### Calculated minimum optical phonon frequency, density and maximum zone-centre phonon frequency without LO shift of crystals that contain sulfur

Below you will find 15 crystals that contain sulfur, together with their minimum optical phonon frequency, density and maximum zone-centre phonon frequency without LO shift. These numbers were calculated using UPET and PET-OMAD-S. Only the mean atomic mass column was not calculated in this way: it is taken from the formula.

```
crystal              min. optical phonon at Γ (cm⁻¹)  mean atomic mass (u)  density (g/cm³)  max. phonon at Γ, no LO shift (cm⁻¹)
Pb5Se3S2 (C2/m)                                   34                133.70              8.1                                188.74
ZnHgS2 (Cm)                                       22                 82.52              6.2                                325.87
Cd4HgS5 (P3m1)                                    15                 81.05              5.4                                293.93
Zn3Cd3Se5S (P3m1)                                 24                 80.02              5.4                                310.29
CdCuS2 (C2/m)                                     71                 60.02              5.4                                319.30
TaCu3S4 (P-43m)                                   85                 62.48              5.2                                409.92
CuAgAs2S2 (Pmc2_1)                                29                 64.23              5.1                                365.08
SrLi2Ta2S7 (I4/mmm)                              -87                 57.32              4.8                                410.61
CdZnS2 (R3m)                                      53                 60.48              4.6                                322.30
Sr2MgWS6 (I4/m)                                  -43                 57.57              4.5                                425.96
In2S3 (Cc)                                        47                 65.16              4.2                                334.50
RbYS2 (R-3m)                                      76                 59.62              3.8                                265.41
Mg3HgS4 (P-4m2)                                   36                 50.22              3.6                                377.34
Li3SbS3 (R3c)                                    -41                 34.11              3.0                                419.39
MgS (P6_3mc)                                      58                 28.18              2.1                                385.94
```

The maximum zone-centre phonon frequency without LO shift ranges from 188.74 cm⁻¹ for Pb5Se3S2 up to 425.96 cm⁻¹ for Sr2MgWS6. The mean atomic mass and the maximum zone-centre phonon frequency without LO shift tend to move in opposite directions in this table, although not without exception.

Compared with RbYS2, ZnHgS2 has the higher mean atomic mass (82.52 u against 59.62 u), yet its maximum zone-centre phonon frequency without LO shift of 325.87 cm⁻¹ is higher than the 265.41 cm⁻¹ of RbYS2. Averaged over the 3 crystals that contain magnesium, the maximum zone-centre phonon frequency without LO shift is 396.41 cm⁻¹, compared with 330.44 cm⁻¹ for the remaining crystals. When a phonon frequency in this table is negative, it should be read as imaginary. A beginner can take this as a simple rule: an imaginary frequency means the structure is not stable in the form shown.